# Results for films that contain selenium: band gap and electron affinity

For 10 films that contain selenium, the band gap and electron affinity were calculated with HSE06, using VASP 6.6.1. The results are collected in the following table. The calculations started from structures that had already been relaxed with PBE.

| crystal | crystal structure | film | band gap (eV) | electron affinity (eV) |
|---|---|---|---|---|
| ZnSe(110) | zinc blende | 10.1 Å | 2.760 | 3.6 |
| Sc2GeTe3Se(100) | Imm2 | 14.5 Å | 1.177 | 3.9 |
| LuYSe2F2(11-20) | R-3m | 8.1 Å | 3.237 | 2.7 |
| CaSe(110) | rock salt | 10.5 Å | 2.598 | 2.2 |
| Cd3SeS2(11-20) | P3m1 | 6.4 Å | 2.592 | 3.8 |
| Pb3TeSeS(11-20) | P3m1 | 4.4 Å | 2.184 | 3.1 |
| BiSbSe3(100) | Pnma | 5.8 Å | 1.484 | 4.3 |
| ZnHgSeS(11-20) | P3m1 | 8.3 Å | 2.239 | 4.2 |
| Mg2SeS(11-20) | P3m1 | 8.3 Å | 3.952 | 3.0 |
| ZnHgSe2(11-20) | P3m1 | 8.5 Å | 1.993 | 4.2 |

- The largest band gap in the table was that of Mg2SeS(11-20), 3.952 eV, and the smallest was that of Sc2GeTe3Se(100), 1.177 eV.
- Crystals with a larger electron affinity tended to have a smaller band gap.
- An exception was found in Cd3SeS2(11-20) and Pb3TeSeS(11-20). Although the electron affinity was larger for Cd3SeS2(11-20) (3.8 eV) than for Pb3TeSeS(11-20) (3.1 eV), the band gap of Cd3SeS2(11-20) was larger: 2.592 eV against 2.184 eV.